## Calculation of minimum optical phonon frequency, volume per atom and maximum zone-centre phonon frequency without LO shift for crystals that contain gold

Calculated values of the minimum optical phonon frequency, volume per atom and maximum zone-centre phonon frequency without LO shift are reported here for 11 crystals that contain gold. All calculations were carried out in SIESTA at the vdW-DF-C09 level.

```
crystal             min. optical phonon at Γ (cm⁻¹)  volume per atom (Å³)  max. phonon at Γ, no LO shift (cm⁻¹)
AuI (P4_2/ncm)                                 18.5                30.439                                   209
AuBr (P4_2/ncm)                                17.4                26.357                                   246
SrAuAs (P6_3/mmc)                              41.5                24.393                                   173
AuCl (P4_2/ncm)                                25.3                23.489                                   341
LaGaAu (P6_3/mmc)                              36.4                22.874                                   199
NiAuBi2 (P-3m1)                                78.4                22.433                                   166
CdAu3 (Cu3Au type)                             89.7                17.783                                   167
InAu2Pd (P4/mmm)                               80.6                17.370                                   172
InCuAu2 (P4/mmm)                               63.5                16.927                                   178
InNiAu2 (P4/mmm)                               65.4                16.417                                   187
Ti3Au (Pm-3n)                                 104.6                16.044                                   311
```

A tendency is seen for the minimum optical phonon frequency to fall as the volume per atom rises: a larger volume per atom mostly goes with a lower minimum optical phonon frequency. Against the trend, a larger volume per atom is found for CdAu3 than for InNiAu2 (17.783 Å³ and 16.417 Å³), whereas the minimum optical phonon frequency of CdAu3 is higher: 89.7 cm⁻¹, compared with 65.4 cm⁻¹. A deviation of the same kind is observed for NiAuBi2 relative to InCuAu2. The volume per atom of NiAuBi2 is larger, at 22.433 Å³ against 16.927 Å³, but a higher minimum optical phonon frequency is obtained for it (78.4 cm⁻¹ against 63.5 cm⁻¹). The smallest volume per atom was calculated for Ti3Au and the largest for AuI, with values of 16.044 Å³ and 30.439 Å³ respectively.